Calculated shear modulus, bulk modulus and formation energy for crystals of 5 elements

The table contains 8 crystals of 5 elements together with their shear modulus, bulk modulus and formation energy, which were calculated with PET-OMat-S in UPET 0.3.1.

```
crystal               shear modulus (GPa)  bulk modulus (GPa)  formation energy (eV/atom)
Li8Ga2Au4AsP (Pm)                   21.73                61.7                       −0.54
Al2Ga3In4BSb10 (C2)                 24.08                44.2                       −0.02
AlGaIn8As8P2 (Pm)                   28.52                52.5                       −0.25
Ti2TaNi2PdGe3 (Amm2)                67.85               162.3                       −0.55
MgGaInSnN4 (Pm)                     68.84               126.4                       −0.28
Mg4SiGeSn2N8 (P1)                   74.59               133.6                       −0.63
Zr4Pd3PtSiGe3 (Pm)                  74.70               152.2                       −0.96
ScAl3GaInN6 (Cm)                    81.40               161.2                       −1.04
```

Al2Ga3In4BSb10 had the highest formation energy of all the crystals, −0.02 eV/atom, whereas the formation energy of ScAl3GaInN6 was the lowest, −1.04 eV/atom. Crystals with a higher bulk modulus tended to have a lower formation energy. This did not hold for Ti2TaNi2PdGe3 and Zr4Pd3PtSiGe3. The bulk modulus of Ti2TaNi2PdGe3 was higher, 162.3 GPa against 152.2 GPa, yet its formation energy was higher, −0.55 eV/atom against −0.96 eV/atom.